Density and mean nearest-neighbour distance of crystals of space group Pnma

The values in this table are calculated density and mean nearest-neighbour distance for 10 crystals of space group Pnma, obtained with PET-MAD-S 1.6 as implemented in UPET 0.3.1. Mean atomic masses come from the formulas, not from the calculations.

| crystal | density (g/cm³) | mean atomic mass (u) | mean nearest-neighbour distance (Å) |
|---|---|---|---|
| SrCaSi | 2.9 | 51.93 | 3.106 |
| HfIn | 11.1 | 146.66 | 2.811 |
| Y3Ru | 5.7 | 91.95 | 2.775 |
| ZrGe | 7.2 | 81.93 | 2.708 |
| Ni3Sn2 | 9.3 | 82.70 | 2.513 |
| TiNiGe | 7.2 | 59.73 | 2.438 |
| HfO2 | 11.8 | 70.16 | 2.135 |
| LiMgN | 2.4 | 15.08 | 2.103 |
| NaNbO3 | 4.7 | 32.78 | 2.061 |
| TiO2 | 2.8 | 26.62 | 1.819 |

The mean atomic mass and the mean nearest-neighbour distance tend to rise together: a higher mean atomic mass usually goes with a larger mean nearest-neighbour distance. Ni3Sn2 departs from this pattern relative to SrCaSi. Its mean atomic mass is higher, 82.70 u against 51.93 u, while its mean nearest-neighbour distance is smaller, 2.513 Å against 3.106 Å. The largest mean nearest-neighbour distance in the table belongs to SrCaSi, at 3.106 Å, and the smallest to TiO2, at 1.819 Å.